The mean nearest-neighbour distance and surface energy given here for 7 films with (010) faces are results of SevenNet-0 calculations carried out with SevenNet.

```
crystal         crystal structure    film  mean nearest-neighbour distance (Å)  surface energy (J/m²)
TiCrO4(010)                  Cmmm   6.5 Å                                 1.85                  0.273
Nb2O5(010)                   Pmmn   6.4 Å                                 1.89                  0.614
ScInN2(010)                  Pmmn   6.9 Å                                 2.26                  0.717
TiGe2(010)                   Fddd   4.3 Å                                 2.55                  0.909
La2MgTiO6(010)             P2_1/c  11.3 Å                                 2.04                  0.960
Na2ZnSnO4(010)               C2/m   6.3 Å                                 2.09                  1.072
NbMo2(010)                   Fmmm   6.8 Å                                 2.72                  2.546
```

Among the crystals listed, the mean nearest-neighbour distance is largest for NbMo2(010) at 2.72 Å and smallest for TiCrO4(010) at 1.85 Å. Crystals with a higher surface energy tend to have a larger mean nearest-neighbour distance as well.

La2MgTiO6(010) does not follow this tendency. Compared with ScInN2(010), it has the higher surface energy (0.960 J/m² against 0.717 J/m²), but the smaller mean nearest-neighbour distance (2.04 Å against 2.26 Å). In addition, Na2ZnSnO4(010) deviates from the tendency when compared with TiGe2(010). Its surface energy is higher (1.072 J/m² compared with 0.909 J/m²), whereas its mean nearest-neighbour distance is smaller than that of TiGe2(010) (2.09 Å compared with 2.55 Å).